Calculated mean nearest-neighbour distance and band gap for films that contain gallium

These 9 films that contain gallium are listed with their mean nearest-neighbour distance and band gap, which we calculated with PW91 in SIESTA.

```
crystal              crystal structure                    film  mean nearest-neighbour distance (Å)  band gap (eV)
GaN(001)                             –  8 Å, Ga at the surface                                2.112          0.156
V3Ga(010)                         Cmmm                   4.2 Å                                2.433          0.000
GaIn2Sb3(010)                     Imm2                  13.8 Å                                2.775          0.273
TiGaN2(001)                          –  8 Å, Ti at the surface                                2.112          0.000
GaCu3(0001)                   P6_3/mmc                   6.4 Å                                2.613          0.000
GaInN2(11-20)                        –  8 Å, In at the surface                                1.986          0.778
Ga5In3Bi2N10(11-20)                  –  8 Å, Bi at the surface                                1.999          1.490
Sc2Ga5In3N10(11-20)                  –  8 Å, Sc at the surface                                1.981          1.379
Al2Ga5In3N10(11-20)                  –  8 Å, Al at the surface                                1.934          1.053
```

A larger mean nearest-neighbour distance usually comes with a smaller band gap here, with some exceptions. The trend fails for GaIn2Sb3(010) and TiGaN2(001). GaIn2Sb3(010) leads in mean nearest-neighbour distance, 2.775 Å to 2.112 Å, and yet its band gap of 0.273 eV is larger than the 0.000 eV of TiGaN2(001). The mean nearest-neighbour distance barely separates GaInN2(11-20) (1.986 Å) from Sc2Ga5In3N10(11-20) (1.981 Å). The band gap does: 0.778 eV against 1.379 eV.